Here we look at 11 crystals of space group P6_3/mmc. Their density and minimum optical phonon frequency were calculated with MACE-MPA-0, using MACE 0.3.16, and are given in the table. Unlike the other columns, the mean atomic mass is taken from the formula and not from the calculations.

```
crystal  density (g/cm³)  mean atomic mass (u)  min. optical phonon at Γ (cm⁻¹)
Re2Si              15.94                   134                          −121.68
NdAlAu              8.96                   123                            53.26
TaSi                8.32                   105                            32.68
TlGeN2              7.43                    76                           −97.81
NaAuTe              6.86                   116                            14.37
InAgO2              6.79                    64                            32.86
NiMoP2              6.76                    54                            93.45
Li3Bi               4.56                    57                            40.03
Li2SiPb             4.51                    62                           −92.50
KMgBO3              2.98                    20                           113.89
Li3N                1.69                     9                           237.25
```

The minimum optical phonon frequency ranges from −121.68 cm⁻¹ for Re2Si up to 237.25 cm⁻¹ for Li3N. Crystals with a higher minimum optical phonon frequency mostly have a lower mean atomic mass. One case that goes against this is NdAlAu compared with Li2SiPb. With a minimum optical phonon frequency of 53.26 cm⁻¹ against −92.50 cm⁻¹, NdAlAu has the higher minimum optical phonon frequency, but its mean atomic mass of 123 u is higher than the 62 u of Li2SiPb.

The phonon table uses negative numbers for imaginary frequencies. Where one of these shows up, the structure is not stable in this form.